My calculations with CHGNet 0.3.0 in the chgnet package gave the mean nearest-neighbour distance and density of the 19 crystals that contain zirconium shown in the table. The column with the mean atomic mass only depends on the formula, so it is not a calculated result.

\begin{tabular}{lrrr}
\hline
crystal & mean nearest-neighbour distance (Å) & mean atomic mass (u) & density (g/cm³) \\
\hline
ZrH2 (fluorite) & 2.09 & 31.1 & 5.53 \\
ZrSi2SnO8 (Immm) & 1.85 & 32.8 & 5.27 \\
ZrTiO4 (R-3m) & 2.11 & 33.8 & 5.39 \\
ZrTiO4 (I-4m2) & 2.00 & 33.8 & 4.23 \\
ZrB2 (P6/mmm) & 2.07 & 37.6 & 6.05 \\
ZrO2 (Pca2\_1) & 2.09 & 41.1 & 5.78 \\
ZrTiN2 (P4/mmm) & 2.21 & 41.8 & 6.27 \\
ZrTiSi4 (Amm2) & 2.53 & 41.9 & 4.46 \\
Zr2HfTiO8 (P1) & 2.00 & 44.7 & 6.32 \\
Zr3HfO8 (I-42m) & 2.07 & 48.3 & 6.90 \\
Zr2SN2 (P-3m1) & 2.29 & 48.5 & 5.35 \\
Zr2HfSnO8 (Amm2) & 2.07 & 50.6 & 7.20 \\
ZrHf2TiO8 (P-42m) & 2.00 & 52.0 & 7.84 \\
ZrN (NiAs type) & 2.31 & 52.6 & 7.14 \\
ZrHfO4 (I-4m2) & 2.08 & 55.6 & 6.36 \\
Zr4Al3 (P6/mmm) & 2.82 & 63.7 & 5.33 \\
ZrHfCN (Cm) & 2.30 & 73.9 & 9.91 \\
ZrHfN2 (R-3m) & 2.27 & 74.4 & 10.34 \\
ZrCo (CsCl type) & 2.77 & 75.1 & 7.65 \\
\hline
\end{tabular}

At the top of the range for density is ZrHfN2 with 10.34 g/cm³, and at the bottom is ZrTiO4 (I-4m2) with 4.23 g/cm³. As far as I can see, the density tends to be higher where the mean atomic mass is higher, with some exceptions. I noticed at least one case that does not fit. With 63.7 u, the mean atomic mass of Zr4Al3 is higher than the 44.7 u of Zr2HfTiO8, but the density of Zr4Al3 is lower, at 5.33 g/cm³ against 6.32 g/cm³. The lower density of Zr4Al3 compared with Zr2HfTiO8 comes from the larger room its atoms take up, 19.8 Å³ per atom against 11.7 Å³. This more than makes up for its heavier atoms, since density is mean atomic mass over volume per atom. A further exception in my data is ZrTiSi4 compared with ZrH2. Although the mean atomic mass of ZrTiSi4 is higher (41.9 u, against 31.1 u for ZrH2), its density is lower, at 4.46 g/cm³ compared with 5.53 g/cm³. I found that ZrTiSi4 is the less dense crystal even though its atoms are heavier than those of ZrH2. This is because each atom in ZrTiSi4 takes up 15.6 Å³, while in ZrH2 it takes up 9.3 Å³. As density is mean atomic mass over volume per atom, the extra room is the reason. The mean atomic mass is almost equal for ZrHfN2 (74.4 u) and ZrCo (75.1 u). Their density, however, differs clearly: 10.34 g/cm³ for ZrHfN2 and 7.65 g/cm³ for ZrCo. If I only take the 7 crystals that contain hafnium, the mean density is 7.84 g/cm³. The other crystals give a mean of 5.70 g/cm³.